**Crystals of space group Amm2 that contain hydrogen: density and lattice parameter c**

Density and lattice parameter c were calculated for 9 crystals of space group Amm2 that contain hydrogen with PBE in the unnamed plane-wave code and are collected below. Mean atomic mass is not a calculated result. It follows from the formula.

```
crystal	mean atomic mass (u)	density (g/cm³)	c (Å)
Zr2VCoH6	29.8	5.907	10.5817
MgHgH3F	41.2	5.421	7.3385
ZrTiFe2H2	42.1	6.663	10.0330
SnH5CI3N2	45.4	3.350	9.3019
TiFe2SnH2	46.7	7.098	9.5242
SnP2H5CI3	48.2	2.936	10.3269
SnAs2H5CI3	55.5	3.105	10.9087
PbP2H5CI3	55.6	3.561	9.5051
HfTiFe2H2	56.7	9.059	9.9524
```

SnAs2H5CI3 has the largest lattice parameter c in the table, 10.9087 Å. MgHgH3F has the smallest, 7.3385 Å. Density and lattice parameter c show no consistent trend here. With PBE, volumes usually come out a little large and densities a little low compared with measurement. Calculations like these say nothing about whether each crystal can actually be made. Some of them exist only on paper.